Gap between filled and empty levels and defect formation energy for a set of point defects in crystals that contain magnesium

Calculations with PBE in SIESTA supply the gap between filled and empty levels and defect formation energy of 17 point defects in crystals that contain magnesium, and these values make up the table below.

```
crystal     crystal structure                                                                                       defect  gap between filled and empty levels (eV)  defect formation energy (eV)
BaSrMgWO6               F-43m                                                                 Sr vacancy, cell of 39 atoms                                      0.00                           8.6
MgZn4O5                   R3m                                                    O vacancy (site 2 of 5), cell of 29 atoms                                      0.70                           5.6
MgCdSeS                   R3m                                                             H interstitial, cell of 29 atoms                                      0.00                           1.9
MgCd4Te4S                  Cm                                                   Te vacancy (site 2 of 4), cell of 29 atoms                                      1.35                           2.8
MgHf2ZnO6                  R3                                                   Hf vacancy (site 1 of 2), cell of 39 atoms                                      0.00                          16.3
Mg2ZnCdTe4               P3m1                                                                 Cd vacancy, cell of 31 atoms                                      0.00                           2.4
MgGeN2                   R-3m                                                                  N vacancy, cell of 27 atoms                                      0.00                           3.4
MgSnN2                   P3m1  N vacancy (next to 1 Mg and 3 Sn), −2% biaxial strain in the (0001) plane, cell of 35 atoms                                      0.00                           1.6
MgF2                   rutile                        Mg vacancy, +1.5% biaxial strain in the (001) plane, cell of 23 atoms                                      0.00                           1.7
MgZn3O4                 I-42m                                                                  O vacancy, cell of 31 atoms                                      1.39                           4.4
MgHgS2                  P-4m2                                                                  S vacancy, cell of 31 atoms                                      1.68                           2.4
Mg2SiSnN4                 I-4                                                          Si-on-Sn antisite, cell of 32 atoms                                      2.27                          −3.1
MgCdS2                   P3m1                                                                 Cd vacancy, cell of 35 atoms                                      0.00                           4.2
MgCdSn2O6                  Cm                                                    O vacancy (site 2 of 6), cell of 29 atoms                                      1.58                           3.2
MgNiF4                   Cmmm                                          F vacancy (next to 1 Mg and 2 Ni), cell of 23 atoms                                      0.39                           4.6
MgAlInO4                  R3m                                                             O interstitial, cell of 29 atoms                                      1.91                           1.8
MgSiP2                  I-42d                                                           Si-on-P antisite, cell of 32 atoms                                      0.43                           2.2
```

No clear tendency links the defect formation energy with the gap between filled and empty levels in this set of crystals. For the 4 crystals that contain zinc, the mean defect formation energy amounts to 7.2 eV, compared with 2.7 eV for the remainder of the table. The defects are taken to be neutral, and their energies refer to atoms exchanged with the pure elements.